Below, 14 crystals of space group P2/m are listed together with their lattice parameter b and volume per atom. All values were obtained from calculations with rev-vdW-DF2 in VASP.

| crystal | b (Å) | volume per atom (Å³) |
|---|---|---|
| LaScO3 | 3.7343 | 14.0 |
| TaReW2S8 | 3.2164 | 18.0 |
| W2SeS3 | 3.2026 | 18.6 |
| ZrMoS4 | 3.3998 | 19.4 |
| Zr2TiMoS8 | 3.4650 | 20.0 |
| TiPtTe2S2 | 3.5473 | 22.9 |
| TaRuTe4 | 3.7295 | 26.2 |
| GeSnSb8Se14 | 4.0691 | 26.6 |
| ZrHfTe2Se2 | 3.8304 | 27.7 |
| HfPdTe4 | 4.0232 | 27.8 |
| HfSnTe4 | 3.9501 | 31.8 |
| ZrSnTe4 | 3.9552 | 31.8 |
| Sb4Te5Se | 4.2706 | 31.8 |
| CdPbI4 | 4.3811 | 39.2 |

In most cases, the volume per atom is larger where the lattice parameter b is larger. One departure is seen for LaScO3, whose lattice parameter b of 3.7343 Å is larger than the 3.3998 Å of ZrMoS4, while its volume per atom of 14.0 Å³ is smaller than the 19.4 Å³ of ZrMoS4.